### Volume per atom and band gap of crystals of space group P-43m

The following table holds 14 crystals of space group P-43m. For each of them the volume per atom and band gap were calculated with PBE, and the program used was VASP.

```
crystal       volume per atom (Å³)  band gap (eV)
Zn3Hg3P4                     21.86          0.000
Zn3Sb2P4                     24.25          0.000
Cu4SnN4                      12.35          0.000
SiGeAs8C4                    74.07          0.000
SnPb4C3                      24.15          0.000
TaSi3C4                      11.56          0.000
Si5C3                        12.69          0.000
Co3Ni5Mo4Sn4                 14.27          0.000
Zn4SO3                       14.08          0.423
Cd4SeS3                      26.98          0.866
Li4InAg3S4                   19.73          1.028
NaTiCu3Se4                   23.04          1.357
B4PN3                         7.40          1.705
K3NaLi4S4                    24.78          2.733
```

In this table, the volume per atom and the band gap show no clear relation to each other. Of all the crystals in the table, SiGeAs8C4 has the largest volume per atom, 74.07 Å³, and B4PN3 the smallest, 7.40 Å³.